### Crystals that contain zinc: calculated longitudinal speed of sound, transverse speed of sound, bulk modulus and minimum optical phonon frequency

We calculated the longitudinal speed of sound, transverse speed of sound, bulk modulus and minimum optical phonon frequency of 16 crystals that contain zinc with Stillinger-Weber as implemented in LAMMPS, and the table that follows reports the values obtained.

```
crystal              longitudinal speed of sound (km/s)  transverse speed of sound (km/s)  bulk modulus (GPa)  min. optical phonon at Γ (cm⁻¹)
ZnHg2Te2S (P3m1)                                    3.2                               1.6                51.5                             36.3
Zn2CdHg2Te5 (Cm)                                    3.2                               1.6                46.8                             42.5
ZnHg3TeSe2S (Amm2)                                  3.3                               1.6                57.5                             44.0
Zn4HgTe5 (Imm2)                                     3.5                               1.7                50.4                             40.3
Zn2Cd3Hg3Se8 (Cmm2)                                 3.7                               2.0                56.5                             52.5
Zn2HgTeSe2 (P3m1)                                   3.8                               1.9                61.6                             40.8
Zn6Te5Se (C2)                                       4.0                               2.1                59.8                             70.5
Zn2Cd2TeSe3 (Cm)                                    4.2                               2.3                60.2                             65.8
Zn4Te3Se (Pmm2)                                     4.2                               2.1                63.7                             62.9
Zn5Te2Se3 (Imm2)                                    4.7                               2.4                75.6                             62.6
Zn5TeSe4 (R3m)                                      4.7                               2.4                74.5                             39.9
Zn5TeSe3S (Imm2)                                    4.8                               2.5                77.1                             56.6
Zn2CdHgS4 (Cm)                                      4.9                               2.5                82.7                             74.6
Zn4Te2SeS (P-42m)                                   4.9                               2.5                82.1                             93.3
Zn2Cd3HgS6 (P3m1)                                   4.9                               2.7                75.7                             38.2
Zn5HgS6 (Pm)                                        4.9                               2.3                83.0                             60.3
```

Crystals with a higher longitudinal speed of sound tend to have a higher bulk modulus as well, although the trend is not strict. An exception to the trend appears when Zn4HgTe5 is compared with ZnHg2Te2S. The longitudinal speed of sound of Zn4HgTe5, 3.5 km/s, is higher than that of ZnHg2Te2S, 3.2 km/s, and still its bulk modulus is lower, 50.4 GPa against 51.5 GPa.